## Calculated band gap, density and volume per atom for crystals that contain gallium

Here you will find calculated values of the band gap, density and volume per atom for 12 crystals that contain gallium. The calculations were done with PBE in VASP 6.6.1. Unlike the other columns, the mean atomic mass was not calculated but taken from the formula of each crystal.

| crystal | mean atomic mass (u) | band gap (eV) | density (g/cm³) | volume per atom (Å³) |
|---|---|---|---|---|
| GaAg6Sb (P-6m2) | 104.84 | 0.000 | 9.3 | 18.80 |
| GaFe3 (Fm-3m) | 59.31 | 0.000 | 8.3 | 11.93 |
| Ga2InN3 (I-4m2) | 49.38 | 0.539 | 6.3 | 13.10 |
| GaInTeSe (P4/mmm) | 97.78 | 0.000 | 6.1 | 26.58 |
| Ga4In4Sb4AsP3 (P3m1) | 87.07 | 0.000 | 5.1 | 28.57 |
| Y4AlGa3N8 (Pm) | 43.99 | 1.000 | 4.8 | 15.14 |
| YSc6GaN8 (Pmm2) | 33.78 | 0.214 | 4.8 | 11.77 |
| Sc3Al2GaN6 (C2/m) | 28.55 | 1.036 | 4.6 | 10.22 |
| Al5GaAs5P (P3m1) | 50.85 | 0.000 | 4.6 | 18.43 |
| Al6GaSb7 (R3m) | 77.42 | 0.602 | 4.3 | 30.22 |
| Al3Ga2As5 (Imm2) | 59.50 | 1.072 | 4.2 | 23.63 |
| LiGaO2 (P6_3/mmc) | 27.17 | 2.650 | 4.0 | 11.20 |

The density and the band gap tend to run in opposite directions here: a higher density usually comes with a smaller band gap. Not every pair follows the trend. Ga2InN3, whose density is higher than that of Al5GaAs5P (6.3 g/cm³ versus 4.6 g/cm³), has a band gap of 0.539 eV, which is larger than the 0.000 eV found for Al5GaAs5P.